# Values of Poisson's ratio, longitudinal speed of sound and Young's modulus for crystals of four elements

This table covers 8 crystals of four elements. For each crystal it gives Poisson's ratio, longitudinal speed of sound and Young's modulus, as calculated with PET-OMat-S in UPET.

| crystal | Poisson's ratio | longitudinal speed of sound (km/s) | Young's modulus (GPa) |
|---|---|---|---|
| Mg4CdSe4S (Imm2) | 0.347 | 4.42 | 43 |
| ZrPdTe2S2 (P2/m) | 0.266 | 3.19 | 48 |
| InTlCu2Se4 (I-4) | 0.330 | 3.51 | 51 |
| Al3Ga3Bi2N4 (Cm) | 0.275 | 4.85 | 121 |
| Cu2B2SeS3 (C2) | 0.270 | 6.38 | 147 |
| CoPtSiGe (Pmm2) | 0.356 | 4.83 | 150 |
| FeCoNiPd (Pmmm) | 0.299 | 5.54 | 215 |
| HfTiVN3 (P-3m1) | 0.268 | 6.99 | 344 |

No clear link between the longitudinal speed of sound and the Poisson's ratio appears in these data. For Al3Ga3Bi2N4 the longitudinal speed of sound is 4.85 km/s, close to the 4.83 km/s of CoPtSiGe. The Poisson's ratio of Al3Ga3Bi2N4, 0.275, differs clearly from the 0.356 of CoPtSiGe.